**Calculated band gap, mean nearest-neighbour distance and density of crystals that contain tin**

Using GPAW 26.7.0 with PBEsol+D3(BJ), the band gap, mean nearest-neighbour distance and density were calculated for 14 crystals that contain tin, and the results are gathered in the table. Only the mean atomic mass is not computed here. It is fixed by the formula of each crystal.

```
crystal            band gap (eV)  mean nearest-neighbour distance (Å)  density (g/cm³)  mean atomic mass (u)
MgSnO2 (I4mm)              1.881                               2.0467              4.4                  43.8
SnC (P6_3mc)               0.997                               2.1608              7.0                  65.4
ZnSnP2 (I-42d)             0.947                               2.3763              4.7                  61.5
SnC (zinc blende)          0.905                               2.1625              7.0                  65.4
KLiSnN2 (P-4m2)            0.692                               2.2229              3.9                  38.6
Si6SnC5 (P31m)             0.628                               1.8225              3.9                  28.9
In2CdSnP4 (I-42m)          0.605                               2.5052              5.0                  73.1
Si3Sn2C (P321)             0.562                               2.0569              4.8                  55.6
Cu2ZnSnS4 (Ama2)           0.000                               2.2713              4.8                  54.9
Sn2SbI (P3m1)              0.000                               3.0219              5.6                 121.5
Cu2SnS3 (Cc)               0.000                               2.2737              5.0                  57.0
Cu2ZnSnSe4 (I-4)           0.000                               2.3966              5.9                  78.4
AuSn (NiAs type)           0.000                               2.7886             12.1                 157.8
Ag2AuSn (P-3m1)            0.000                               2.8429             12.3                 132.9
```

The largest mean nearest-neighbour distance in the table belongs to Sn2SbI (3.0219 Å), and the smallest to Si6SnC5 (1.8225 Å). Looking down the table, the crystals with a higher mean atomic mass mostly show a larger mean nearest-neighbour distance as well. SnC (P6_3mc) does not fit this tendency: its mean atomic mass is higher than that of Cu2ZnSnS4 (65.4 u against 54.9 u), yet its mean nearest-neighbour distance is smaller (2.1608 Å against 2.2713 Å). The tendency fails for Si3Sn2C and KLiSnN2 too. Here Si3Sn2C is the one with the higher mean atomic mass, 55.6 u as opposed to 38.6 u, while its mean nearest-neighbour distance is smaller than that of KLiSnN2 (2.0569 Å and 2.2229 Å).